For 6 crystals of space group P-4m2, the Poisson's ratio and electronic permittivity given here were obtained from r2SCAN calculations carried out with the unnamed plane-wave code.

```
crystal  Poisson's ratio  electronic relative permittivity
GaAlP2             0.246                              8.33
Zn2SeS             0.302                              5.91
Zn2TeSe            0.292                              7.20
Al2AsP             0.257                              7.75
InAlN2             0.289                              5.67
Ga2AsP             0.230                             10.36
```

In general, a higher electronic permittivity goes along with a lower Poisson's ratio in this set. This is not without exceptions. Zn2SeS, whose electronic permittivity of 5.91 is higher than that of InAlN2 (5.67), has a Poisson's ratio of 0.302, which is higher than the 0.289 of InAlN2.